Table of net spin moment per atom and mean nearest-neighbour distance for films that contain iron

We calculated the net spin moment per atom and mean nearest-neighbour distance of 12 films that contain iron with PBE. The runs were done in Quantum ESPRESSO. The table shows the results.

| crystal | crystal structure | film | net moment per atom (μB) | mean nearest-neighbour distance (Å) |
|---|---|---|---|---|
| AlFeF5(100) | Immm | 5.4 Å | 0.571 | 1.8245 |
| Fe3C2(110) | I4/mmm | 4.0 Å | 0.889 | 1.8922 |
| FeB(001) | Pnma | 8.0 Å | 0.921 | 1.9110 |
| TiFeS2(10-10) | P-3m1 | 11.6 Å | 0.571 | 2.3517 |
| FeCo(010) | P2_1/m | 8.0 Å | 2.278 | 2.3966 |
| LiFeAs(100) | P4/nmm | 3.8 Å | 0.767 | 2.4299 |
| Fe2NiRu(110) | P4/mmm | 4.2 Å | 1.967 | 2.4419 |
| Fe3Co5W2(010) | – | 10 Å, W at the surface | 1.352 | 2.4498 |
| FeNi3(111) | Cu3Au type | 10.2 Å | 1.257 | 2.4694 |
| FeCo2(0001) | – | 12 Å, Co at the surface | 1.990 | 2.4952 |
| CsFeMoP2(100) | I-4m2 | 5.9 Å | 0.467 | 2.5528 |
| TiFeSb4(100) | I422 | 10.0 Å | 0.353 | 2.7181 |

The mean nearest-neighbour distance is largest for TiFeSb4(100) (2.7181 Å) and smallest for AlFeF5(100) (1.8245 Å). In this table, the net spin moment per atom does not follow the mean nearest-neighbour distance in any clear way. LiFeAs(100) and Fe2NiRu(110) have nearly the same mean nearest-neighbour distance, 2.4299 Å and 2.4419 Å. Their net spin moment per atom differs clearly: 0.767 μB against 1.967 μB.